**Maximum shift of a host atom and gap between filled and empty levels in point defects in crystals that contain tin**

The table below lists 15 point defects in crystals that contain tin. For each crystal it gives the maximum shift of a host atom and gap between filled and empty levels. All values were calculated with r2SCAN in the unnamed plane-wave code.

```
crystal      crystal structure                                                defect  max. shift of a host atom (Å)  gap between filled and empty levels (eV)
CdSnAs2                  P-4m2                   Cd-on-As antisite, cell of 32 atoms                          0.334                                     0.000
SiGeSn2O8                 Cmm2                     Li interstitial, cell of 25 atoms                          0.137                                     0.000
SnPbTeS                    R3m                          Te vacancy, cell of 27 atoms                          0.726                                     0.000
RbSn2AsBr2               P-6m2                     Rb interstitial, cell of 25 atoms                          2.378                                     0.000
Cd6SnO8                  Fm-3m             O vacancy (5-fold site), cell of 29 atoms                          0.072                                     0.000
Si7Ge4Sn                    Cm                     Si interstitial, cell of 25 atoms                          1.610                                     0.000
CuAgHgSnTe4                I-4                   Hg-on-Cu antisite, cell of 32 atoms                          0.251                                     0.000
Si9Sn                      R3m     Sn-on-Si antisite (site 9 of 9), cell of 30 atoms                          0.170                                     0.106
Si4SnC5                  I-4m2             C vacancy (site 1 of 3), cell of 49 atoms                          0.087                                     0.188
GeSnO4                    P2/c                          Sn vacancy, cell of 23 atoms                          0.186                                     0.217
SiGe4SnN8                  I-4   N vacancy (next to 2 Ge and 1 Si), cell of 27 atoms                          0.210                                     0.296
Si3Ge4Sn                 P-43m                   Sn-on-Si antisite, cell of 32 atoms                          0.177                                     0.498
MgSn2Pb2Se5               Imm2  Se vacancy (next to 4 Pb and 2 Sn), cell of 29 atoms                          0.320                                     0.532
Si7SnC8                     Pm      Si-on-C antisite (site 3 of 8), cell of 32 atoms                          0.277                                     1.155
MgCdSn2O6                   R3                   Cd-on-Mg antisite, cell of 40 atoms                          0.163                                     2.346
```

Which crystal has the largest maximum shift of a host atom? The answer is the Rb interstitial in RbSn2AsBr2, with 2.378 Å. The smallest maximum shift of a host atom is found for the O vacancy in Cd6SnO8, with 0.072 Å. The gap between filled and empty levels does not rise or fall in any clear way with the maximum shift of a host atom. For these crystals, the two seem unrelated.